# Point defects in crystals that contain nitrogen: gap between filled and empty levels, outward shift of the neighbours, defect formation energy and maximum shift of a host atom

This table holds calculated gap between filled and empty levels, outward shift of the neighbours, defect formation energy and maximum shift of a host atom for 8 point defects in crystals that contain nitrogen. The calculations used r2SCAN+rVV10 as implemented in the unnamed plane-wave code.

| crystal | crystal structure | defect | gap between filled and empty levels (eV) | mean outward shift of neighbours (Å) | defect formation energy (eV) | max. shift of a host atom (Å) |
|---|---|---|---|---|---|---|
| Ge2SiN4 | R3m | N vacancy (site 3 of 4), cell of 27 atoms | 0.00 | 0.0 | 4.4 | 0.034 |
| Si3N4 | P6_3/m | Si vacancy, cell of 41 atoms | 0.00 | 0.1 | 9.1 | 0.211 |
| Sc3Ga2InN6 | Cm | Sc vacancy (site 2 of 3), cell of 23 atoms | 0.00 | 0.1 | 9.3 | 0.201 |
| ScAlN2 | P4/mmm | Sc vacancy, cell of 63 atoms | 0.00 | 0.0 | 9.7 | 0.251 |
| Al3Ga5N8 | P3m1 | Al-on-Ga antisite (site 5 of 5), cell of 48 atoms | 2.97 | 0.0 | -1.9 | 0.055 |
| ScAl3Ga2N6 | Cm | Sc-on-Ga antisite (site 1 of 2), cell of 36 atoms | 3.81 | 0.1 | -2.2 | 0.137 |
| YScInN3 | P3m1 | In-on-Sc antisite (site 1 of 2), cell of 36 atoms | 1.54 | 0.1 | 4.5 | 0.075 |
| BN | R3m | B-on-N antisite, cell of 64 atoms | 1.47 | 0.1 | 4.7 | 0.320 |

In most cases, the gap between filled and empty levels is smaller where the defect formation energy is higher. One case against the trend: for the B-on-N antisite in BN the defect formation energy is 4.7 eV and the gap between filled and empty levels is 1.47 eV, for the N vacancy in Ge2SiN4 the defect formation energy is 4.4 eV and the gap between filled and empty levels is 0.00 eV. The higher defect formation energy here comes with the larger gap between filled and empty levels. Mean gap between filled and empty levels: 2.26 eV for the 3 crystals that contain gallium, 0.60 eV for the rest.